Here we list band gaps for 8 crystals that contain oxygen. The calculations used LDA and were run in Quantum ESPRESSO 7.5. The structures used here come from an earlier relaxation with r2SCAN. The column for mean atomic mass is taken from the formula. No calculation was needed for it.

| crystal | structure | band gap (eV) | mean atomic mass (u) |
|---|---|---|---|
| KSnO3 | P4mm | 0.000 | 41.16 |
| ZrHf3O8 | Amm2 | 4.333 | 62.89 |
| Zn3GaInO6 | R3m | 0.428 | 43.33 |
| CoWPb2O6 | Fm-3m | 0.000 | 75.32 |
| LiLaV2O7 | I-4m2 | 0.240 | 32.70 |
| Hf2N2O | P-1 | 1.907 | 80.20 |
| BaHfAl2O6 | P4/mmm | 2.026 | 46.58 |
| LiGeBO4 | I-4 | 4.697 | 22.05 |

Knowing the mean atomic mass of a crystal here does not help predict its band gap. Mean band gap: 2.755 eV for the 3 crystals that contain hafnium, 1.073 eV for the others. The band gaps here come from LDA. They are usually smaller than measured ones. These calculations do not show whether all of these crystals can be made. Some exist only on paper.